Here you find 9 crystals that contain fluorine with their elastic constant C44, Poisson's ratio and transverse speed of sound, all calculated with MACE-MPA-0 using MACE.

| crystal | C44 (GPa) | Poisson's ratio | transverse speed of sound (km/s) |
|---|---|---|---|
| Cu3PO4F3 (R3) | 6.5 | 0.3564 | 1.7 |
| CdF2 (fluorite) | 13.9 | 0.3779 | 2.0 |
| ZrNiF6 (Fm-3m) | 21.8 | 0.3006 | 3.4 |
| Pt3PO4F3 (R3) | 26.5 | 0.2587 | 1.6 |
| KMnF3 (cubic perovskite) | 26.9 | 0.2806 | 3.1 |
| NaF (rock salt) | 27.8 | 0.2077 | 3.3 |
| NiHgF3 (cubic perovskite) | 35.7 | 0.3426 | 2.2 |
| CsMnF3 (cubic perovskite) | 37.5 | 0.2597 | 2.5 |
| MnNiF6 (R-3) | 58.0 | 0.0547 | 3.3 |

As a rule, where the elastic constant C44 is higher, the Poisson's ratio is lower. Among the exceptions I count NiHgF3 and Pt3PO4F3. Here the crystal with the higher elastic constant C44, NiHgF3 (35.7 GPa against 26.5 GPa), has the higher Poisson's ratio (0.3426 against 0.2587).